Mean nearest-neighbour distance and surface energy of films with (001) faces

The table below gives the calculated mean nearest-neighbour distance and surface energy of 6 films with (001) faces, obtained with EAM in LAMMPS.

\begin{tabular}{lrrrr}
\hline
crystal & crystal structure & film & mean nearest-neighbour distance (Å) & surface energy (J/m²) \\
\hline
W4Mo3(001) & I4/mmm & 11.0 Å & 2.724 & 3.214 \\
Ni3CuPt2(001) & P2/m & 18.7 Å & 2.519 & 2.569 \\
TaW2(001) & Fmmm & 13.6 Å & 2.759 & 2.523 \\
Ta2Mo(001) & Fmmm & 20.4 Å & 2.771 & 2.134 \\
Ta8Au(001) & I4/mmm & 5.1 Å & 2.764 & 2.108 \\
Al3Ag(001) & C2/m & 14.9 Å & 2.803 & 1.035 \\
\hline
\end{tabular}

At the top end, W4Mo3(001) reaches a surface energy of 3.214 J/m², and at the bottom end Al3Ag(001) has 1.035 J/m². On the whole, the mean nearest-neighbour distance is smaller where the surface energy is higher. Not every pair fits. W4Mo3(001) has a surface energy of 3.214 J/m² and Ni3CuPt2(001) one of 2.569 J/m², yet the mean nearest-neighbour distance of W4Mo3(001) (2.724 Å) is larger than that of Ni3CuPt2(001) (2.519 Å).